For 6 crystals of space group R-3m I have computed the Fermi velocity and density of states near the Fermi level with MS2, using VASP 6.6.1. The results are collected in the table below. The crystal structures used here had previously been relaxed with LDA.

```
crystal  mean Fermi velocity (×10⁵ m/s)  DOS within 0.2 eV of the Fermi level (states/eV per atom)
ZnPd3                              4.06                                                       0.78
TaNbC2                             7.83                                                       0.32
ZnAu3                             10.51                                                       0.28
Zn2TeSe                            6.68                                                       0.28
ZnCu3                             10.45                                                       0.27
ZnAg3                             12.09                                                       0.25
```

No crystal in the table exceeds ZnAg3 in Fermi velocity (12.09 ×10⁵ m/s), and none falls below ZnPd3 (4.06 ×10⁵ m/s). A higher Fermi velocity goes, in most cases, with a lower density of states near the Fermi level. A counterexample: TaNbC2 (Fermi velocity 7.83 ×10⁵ m/s, density of states near the Fermi level 0.32 states/eV per atom) and Zn2TeSe (Fermi velocity 6.68 ×10⁵ m/s, density of states near the Fermi level 0.28 states/eV per atom). The Fermi velocity of TaNbC2 is higher, yet its density of states near the Fermi level is higher. The series ZnCu3 10.45 ×10⁵ m/s, ZnAg3 12.09 ×10⁵ m/s, ZnAu3 10.51 ×10⁵ m/s, in which only one element changes down a group, shows no consistent rise or fall in the Fermi velocity.